**Crystals of space group P4mm that contain platinum: maximum atomic spin moment, density, lattice parameter a and density of states near the Fermi level**

Below are 12 crystals of space group P4mm that contain platinum with their maximum atomic spin moment, density, lattice parameter a and density of states near the Fermi level, all calculated with PBE using VASP 6.6.1.

<table>
<tr><th>crystal</th><th>max. spin moment of an atom (μB)</th><th>density (g/cm³)</th><th>a (Å)</th><th>DOS within 0.2 eV of the Fermi level (states/eV per atom)</th></tr>
<tr><td>CoNi3Pt4</td><td>1.924</td><td>15.653</td><td>3.7989</td><td>1.37</td></tr>
<tr><td>MnFeCo3Pt3</td><td>3.488</td><td>13.702</td><td>3.8060</td><td>0.99</td></tr>
<tr><td>CoNiPdPt</td><td>1.949</td><td>13.032</td><td>2.6948</td><td>1.18</td></tr>
<tr><td>MnCo2Pt</td><td>3.265</td><td>12.021</td><td>2.7646</td><td>1.17</td></tr>
<tr><td>MnFePdPt</td><td>3.839</td><td>11.625</td><td>3.1899</td><td>1.13</td></tr>
<tr><td>MnFeNiPt</td><td>3.582</td><td>11.310</td><td>3.0969</td><td>1.23</td></tr>
<tr><td>AlCoNiPt</td><td>1.276</td><td>11.178</td><td>2.7972</td><td>1.05</td></tr>
<tr><td>Mn2ZnPt</td><td>3.174</td><td>10.859</td><td>2.9010</td><td>0.61</td></tr>
<tr><td>FeNi4Cu2Pt</td><td>2.887</td><td>10.650</td><td>3.6237</td><td>0.86</td></tr>
<tr><td>Mn4CoNi2Pt</td><td>3.691</td><td>9.444</td><td>2.9612</td><td>0.58</td></tr>
<tr><td>Al3CoPtRu</td><td>0.391</td><td>9.079</td><td>3.0171</td><td>0.33</td></tr>
<tr><td>Al5Co2PtRu2</td><td>0.363</td><td>8.279</td><td>2.9851</td><td>0.42</td></tr>
</table>

The highest density of states near the Fermi level belongs to CoNi3Pt4, at 1.37 states/eV per atom, and the lowest density of states near the Fermi level to Al3CoPtRu, at 0.33 states/eV per atom. Crystals with a higher density mostly have a higher density of states near the Fermi level. Compare MnFeCo3Pt3 and MnFeNiPt: MnFeCo3Pt3 has the higher density (13.702 g/cm³, 11.310 g/cm³), but the lower density of states near the Fermi level (0.99 states/eV per atom, 1.23 states/eV per atom). The mean density of states near the Fermi level is 0.60 states/eV per atom among the 3 crystals that contain aluminium and 1.01 states/eV per atom among the rest.